Here are 9 crystals with the cubic perovskite structure with their elastic constant C44, effective electron mass and Young's modulus. Every value comes from an LAK calculation run in VASP.

| crystal | C44 (GPa) | electron mass (mₑ) | Young's modulus (GPa) |
|---|---|---|---|
| BaSnO3 | 109 | 0.201 | 251.16 |
| SrSnO3 | 96 | 0.238 | 252.40 |
| SrHfSe3 | 26 | 0.246 | 82.47 |
| SrHfS3 | 34 | 0.287 | 108.58 |
| TiGeO3 | 84 | 0.310 | 234.24 |
| KPbCl3 | 3 | 0.313 | 21.11 |
| SrHfO3 | 90 | 0.502 | 267.69 |
| SrZrO3 | 79 | 0.532 | 239.16 |
| SrTiO3 | 109 | 0.647 | 277.50 |

- Look down the table and a trend appears: crystals whose elastic constant C44 is higher usually have a Young's modulus that is higher.
- The trend does not hold for BaSnO3 and SrHfO3. With 109 GPa against 90 GPa, BaSnO3 is the one whose elastic constant C44 is higher, but its Young's modulus is lower (251.16 GPa against 267.69 GPa).
- On average, the Young's modulus is 253.69 GPa for the 6 crystals that contain oxygen and 70.72 GPa for the others.